The table lists the calculated Young's modulus and elastic constant C12 of 19 crystals of two elements. All values were obtained with PET-OMat-S in UPET.

| crystal | structure | Young's modulus (GPa) | C12 (GPa) |
|---|---|---|---|
| Ti5W3 | Im-3m | 79.92 | 141.94 |
| Re5Mo3 | P4/mmm | 258.03 | 250.24 |
| In3Sn | I4/mmm | 14.47 | 37.58 |
| Mn7Co | Im-3m | 93.20 | 128.51 |
| VN | WC type | 621.54 | 155.00 |
| Si13Ge | R3m | 143.35 | 46.11 |
| Si5Ge7 | P3m1 | 123.32 | 35.71 |
| TaRu3 | Cu3Au type | 297.76 | 208.99 |
| BiSe | rock salt | 41.17 | 29.78 |
| AlMo2 | I4/mmm | 198.03 | 129.19 |
| ZnCo | P6/mmm | 130.34 | 100.60 |
| Co9Mo | P-6m2 | 212.20 | 166.39 |
| HfZn2 | cubic Laves | 163.05 | 70.31 |
| TiO2 | fluorite | 199.79 | 78.48 |
| Si3N4 | Fd-3m | 585.78 | 190.83 |
| TaC | WC type | 328.86 | 168.24 |
| TbBi | rock salt | 67.24 | 16.16 |
| La2Ge | P6_3/mmc | 48.49 | 51.64 |
| ZrHf3 | P-6m2 | 134.60 | 60.66 |

Across the table, the Young's modulus mostly increases with the elastic constant C12. The tendency does not hold for Ti5W3 compared with Si13Ge. Although the elastic constant C12 of Ti5W3 is higher, at 141.94 GPa against 46.11 GPa, its Young's modulus of 79.92 GPa is lower than the 143.35 GPa of Si13Ge. The comparison of Re5Mo3 with VN gives a further exception. Although the elastic constant C12 of Re5Mo3 is higher (250.24 GPa against 155.00 GPa), its Young's modulus is lower than that of VN (258.03 GPa against 621.54 GPa). In the table, the elastic constant C12 of Re5Mo3 (250.24 GPa) is the highest, and that of TbBi (16.16 GPa) the lowest. A mean elastic constant C12 of 181.94 GPa is found for the 3 crystals that contain molybdenum, compared with 95.03 GPa for the rest.